What follows are the calculated volume per atom, maximum atomic spin moment and formation energy of 9 crystals of three elements. The method was PBE, and the program was VASP. The mean atomic mass is not a computed result. It follows directly from each formula.

\begin{tabular}{lrrrr}
\hline
crystal & volume per atom (Å³) & max. spin moment of an atom (μB) & formation energy (eV/atom) & mean atomic mass (u) \\
\hline
CrFeN2 (P3m1) & 10.06 & 1.72 & -0.20 & 34.0 \\
Co21Mo2C6 (Fm-3m) & 9.54 & 1.64 & 0.06 & 51.8 \\
Li2Co12As7 (P-6) & 12.78 & 0.41 & -0.30 & 59.3 \\
Mn6GeSn (P4/mmm) & 13.25 & 2.17 & 0.07 & 65.1 \\
Fe2Ni9Pt (P4/mmm) & 11.48 & 2.88 & -0.08 & 69.6 \\
La2Co6Ge3 (P-62m) & 16.66 & 1.34 & -0.26 & 77.2 \\
CrTlNi4 (P3m1) & 13.19 & 3.22 & 0.20 & 81.9 \\
TaCo6W (P-6m2) & 11.71 & 0.39 & -0.16 & 89.8 \\
Hf2V3Ge (P6\_3/mmc) & 16.52 & 0.00 & -0.28 & 97.1 \\
\hline
\end{tabular}

Look down the table, and a pattern appears. A larger maximum atomic spin moment generally goes with a higher formation energy. The tendency does not hold for La2Co6Ge3 and TaCo6W. Of the two, La2Co6Ge3 has the larger maximum atomic spin moment, at 1.34 μB compared with 0.39 μB. But its formation energy of -0.26 eV/atom is lower than the -0.16 eV/atom of TaCo6W. The mean maximum atomic spin moment comes to 0.94 μB for the 4 crystals that contain cobalt. It comes to 2.00 μB for all the others.